**Values of substitution energy and distance to the site's neighbours for bismuth-doped crystals**

The table lists the substitution energy and distance to the site's neighbours of 7 bismuth-doped crystals, calculated with PBE+D3(BJ) in the unnamed plane-wave code.

```
crystal	crystal structure	defect	substitution energy (eV)	mean distance to neighbours (Å)
Te6Br2O11	Cmcm	Bi-doped, cell of 38 atoms	0.3	2.211
NbWMo2S8	Cm	Bi-doped, cell of 24 atoms	2.1	2.938
HfSe2	CdI2 type	Bi-doped, cell of 27 atoms	2.7	3.002
ZrHf2Se6	C2/m	Bi-doped, cell of 54 atoms	2.7	3.033
W4Se5S3	Cm	Bi-doped, cell of 24 atoms	3.1	2.870
HfSeS	P3m1	Bi-doped, +1.5% biaxial strain in the (0001) plane, cell of 27 atoms	3.4	2.960
NbWO4	P-6m2	Bi-doped, +1.5% biaxial strain in the (0001) plane, cell of 24 atoms	6.0	2.301
```

Bi-doped ZrHf2Se6 has the largest distance to the site's neighbours in the table, 3.033 Å. The smallest is that of Bi-doped Te6Br2O11, 2.211 Å. Within this set, the distance to the site's neighbours gives no useful indication of the substitution energy. Crystals that contain selenium (4 in the table) average 2.966 Å in distance to the site's neighbours, against 2.483 Å for the others. Defects: neutral. Reference for exchanged atoms: the pure elements.